### Crystals that contain boron and their volume per atom and formation energy

Below are 17 crystals that contain boron with their volume per atom and formation energy. The values come from calculations with PET-MAD-S 1.6, run in UPET.

| crystal | structure | volume per atom (Å³) | formation energy (eV/atom) |
|---|---|---|---|
| Al3Ga2BN6 | P31m | 9.830 | -1.176 |
| AlB2N3 | P3m1 | 7.383 | -1.114 |
| Al2GaB3N6 | P31m | 8.323 | -0.942 |
| Al3B3PN5 | Cm | 10.499 | -0.851 |
| ThPt2B2C | I4/mmm | 13.041 | -0.748 |
| LuB4 | P4/mbm | 9.746 | -0.616 |
| KBH4 | F-43m | 12.012 | -0.425 |
| B3AsN2 | Imm2 | 8.140 | -0.301 |
| Ga2B3SbN6 | P3m1 | 9.315 | -0.248 |
| AlIn4BN6 | P3m1 | 13.121 | -0.206 |
| GaIn2BN4 | P3m1 | 12.120 | -0.082 |
| In3BN4 | Cm | 12.975 | -0.011 |
| Cu4BN2Cl | P4/mmm | 12.047 | 0.070 |
| B3SbAs2 | Cm | 15.113 | 0.074 |
| B4Sb2AsP | P-42m | 15.178 | 0.102 |
| Cd3Si3B2C2 | P-6m2 | 14.277 | 0.755 |
| BAs | rock salt | 11.973 | 0.927 |

The formation energy ranges from -1.176 eV/atom for Al3Ga2BN6 to 0.927 eV/atom for BAs. The volume per atom and the formation energy tend to rise together. A larger volume per atom mostly goes with a higher formation energy.

The tendency does not hold for AlIn4BN6 and BAs. The volume per atom of AlIn4BN6 is larger (13.121 Å³, against 11.973 Å³ for BAs). Its formation energy is lower (-0.206 eV/atom, against 0.927 eV/atom). The mean formation energy is -0.858 eV/atom for the crystals that contain aluminium. There are 5 of them. The mean for all other crystals is -0.042 eV/atom. KBH4 and BAs are close in volume per atom (12.012 Å³ and 11.973 Å³). They are far apart in formation energy (-0.425 eV/atom and 0.927 eV/atom).